This brief covers 9 point defects in crystals that contain tin. The change in volume per atom, density of states near the Fermi level and distance to the site's neighbours in the table come from my r2SCAN calculations in VASP.

```
crystal    crystal structure                      defect  change in volume (%)  DOS within 0.4 eV of the Fermi level (states/eV per atom)  mean distance to neighbours (Å)
Si2GeSn                 P3m1                      25% In                 5.324                                                       0.15                           2.7609
CuAg5Sn2              P2_1/m                      25% Bi                 2.644                                                       0.25                           3.0510
ZnSnAs2                  R3m  Te-doped, cell of 28 atoms                 2.621                                                       0.14                           2.7286
Ge4Sn                   Imm2                    6.25% As                 1.444                                                       0.14                           2.5281
Zn3Pt3Sn2               Pmm2                    8.33% Al                 0.424                                                       0.29                           2.8947
In2Ag3Sn              P4/mmm                    16.7% Li                -0.673                                                       0.31                           3.0564
Cu5Au3Sn8               P2/m                    12.5% Ga                -2.264                                                       0.33                           2.6970
Sn                  I4_1/amd                    12.5% Al                -4.156                                                       0.44                           2.9458
Au5Sn                    R32                      20% Cu                -5.144                                                       0.26                           2.9073
```

The change in volume per atom and the density of states near the Fermi level tend to move in opposite directions in this table. CuAg5Sn2 with 25% Bi and Ge4Sn with 6.25% As do not fit the tendency. With 2.644 % against 1.444 %, CuAg5Sn2 with 25% Bi has the larger change in volume per atom, while its density of states near the Fermi level of 0.25 states/eV per atom is higher than the 0.14 states/eV per atom of Ge4Sn with 6.25% As.